# Crystals that contain carbon and their volume per atom and density

We calculated the volume per atom and density of 9 crystals that contain carbon with LDA, using ABINIT, and collected the results in the table.

\begin{tabular}{lrrr}
\hline
crystal & structure & volume per atom (Å³) & density (g/cm³) \\
\hline
BaC2 & I4/mmm & 21.73 & 4.11 \\
ZrC & NiAs type & 12.50 & 6.86 \\
ZrC & rock salt & 12.52 & 6.85 \\
TiC & rock salt & 9.68 & 5.14 \\
SrC2 & I4/mmm & 17.76 & 3.48 \\
Nb2CN & R-3m & 10.65 & 8.26 \\
CaC2 & I4/mmm & 14.78 & 2.40 \\
LaC2 & I4/mmm & 16.19 & 5.57 \\
CO2 & I-42d & 7.36 & 3.31 \\
\hline
\end{tabular}

The largest volume per atom in the table belongs to BaC2 (21.73 Å³), the smallest to CO2 (7.36 Å³). In this table, volume per atom and density show no clear relation. To find a density, divide the mean atomic mass in u by the volume per atom in Å³, then multiply by 1.6605. The result is in g/cm³. A series in which one element moves down its group shows the volume per atom increasing at every step: CaC2 14.78 Å³, SrC2 17.76 Å³, BaC2 21.73 Å³.